Calculated outward shift of the neighbours and maximum shift of a host atom of iron vacancies

The table summarizes MACE-MPA-0 results from MACE 0.3.16 for the outward shift of the neighbours and maximum shift of a host atom of 7 iron vacancies.

```
crystal,crystal structure,defect,mean outward shift of neighbours (Å),max. shift of a host atom (Å)
BiFeO3,R3c,"Fe vacancy, cell of 29 atoms",0.30,0.53
FePS3,–,"Fe vacancy, sheet, cell of 29 atoms",0.23,0.27
NbFeO4,P2/c,"Fe vacancy, cell of 23 atoms",0.17,0.20
Mn3Fe5,Im-3m,"Fe vacancy (next to 2 Fe and 6 Mn), cell of 31 atoms",-0.09,0.09
Fe3Pt,Cu3Au type,"Fe vacancy (site 1 of 2), cell of 31 atoms",-0.03,0.07
FeHgPt2,P4/mmm,"Fe vacancy, cell of 31 atoms",-0.05,0.06
Fe6PdPt,P4/mmm,"Fe vacancy (next to 8 Fe and 4 Pd), cell of 31 atoms",-0.01,0.05
```

At one end of the range sits the Fe vacancy in BiFeO3, with an outward shift of the neighbours of 0.30 Å. At the other end is the Fe vacancy in Mn3Fe5, with -0.09 Å. The maximum shift of a host atom and the outward shift of the neighbours tend to rise together, with a larger maximum shift of a host atom generally accompanied by a larger outward shift of the neighbours. Not every crystal follows this pattern. Compare the Fe vacancy in Mn3Fe5 and the Fe vacancy in Fe6PdPt, whose maximum shift of a host atom values are 0.09 Å and 0.05 Å, respectively. Although the maximum shift of a host atom of the Fe vacancy in Mn3Fe5 is larger, its outward shift of the neighbours (-0.09 Å) is smaller than that of the Fe vacancy in Fe6PdPt (-0.01 Å).